**Results for crystals of space group R-3m: minimum optical phonon frequency, mean nearest-neighbour distance and linear thermal expansion coefficient at 300 K**

This table collects the minimum optical phonon frequency, mean nearest-neighbour distance and linear thermal expansion coefficient at 300 K of 11 crystals of space group R-3m. Each value was calculated in VASP with r2SCAN.

| crystal | min. optical phonon at Γ (cm⁻¹) | mean nearest-neighbour distance (Å) | linear thermal expansion at 300 K (×10⁻⁶/K) |
|---|---|---|---|
| MgHgO2 | 129.46 | 2.02 | 10.47 |
| Pd | 57.74 | 2.76 | 11.97 |
| Ir | 100.14 | 2.71 | 6.68 |
| CoPtO2 | 162.76 | 1.92 | 5.27 |
| CaHgO2 | 115.53 | 2.08 | 8.31 |
| Cu | 101.21 | 2.53 | 14.42 |
| GaSb | 35.99 | 2.57 | 7.74 |
| CoPdO2 | 162.75 | 1.92 | 5.82 |
| InBiTe2 | 38.99 | 3.21 | 24.61 |
| Rh | 117.50 | 2.68 | 8.34 |
| ScInTe2 | 48.44 | 3.06 | 24.06 |

Crystals with a larger linear thermal expansion coefficient at 300 K tend to have a larger mean nearest-neighbour distance as well. The comparison of MgHgO2 with Ir departs from the trend: the linear thermal expansion coefficient at 300 K is 10.47 ×10⁻⁶/K for MgHgO2 and 6.68 ×10⁻⁶/K for Ir, but the mean nearest-neighbour distance is 2.02 Å and 2.71 Å, so MgHgO2 has the smaller value. Averaged over the 4 crystals that contain oxygen, the linear thermal expansion coefficient at 300 K is 7.47 ×10⁻⁶/K. For the remaining crystals the mean is 13.97 ×10⁻⁶/K.